The minimum direct gaps shown here for 10 crystals that contain tin were obtained by calculation, with HSE06 as the method and VASP as the program. Before these calculations, the structures had been relaxed with a different method, r2SCAN. The mean atomic mass in the table is taken from the formula rather than from the calculations.

\begin{tabular}{lrrr}
\hline
crystal & structure & minimum direct gap (eV) & mean atomic mass (u) \\
\hline
Sr3Ti2SnO9 & P4/mmm & 3.674 & 41 \\
BaSn2PbO6 & Pmm2 & 3.304 & 68 \\
SnS2 & I-42d & 3.015 & 61 \\
SnO2 & Fd-3m & 3.635 & 50 \\
Cu2ZnSnS4 & I-4 & 1.346 & 55 \\
SnSiO4 & C222\_1 & 4.929 & 35 \\
TiSnS4 & P-4m2 & 1.213 & 49 \\
Cs2SnI6 & Fm-3m & 0.990 & 127 \\
Hf3SnO8 & P-43m & 5.821 & 65 \\
Si5Sn & I-4m2 & 0.903 & 43 \\
\hline
\end{tabular}

We see no systematic link between the mean atomic mass and the minimum direct gap among these crystals.

It should be said that such calculations cannot tell us whether each of these crystals can actually be made. Some are known only on paper.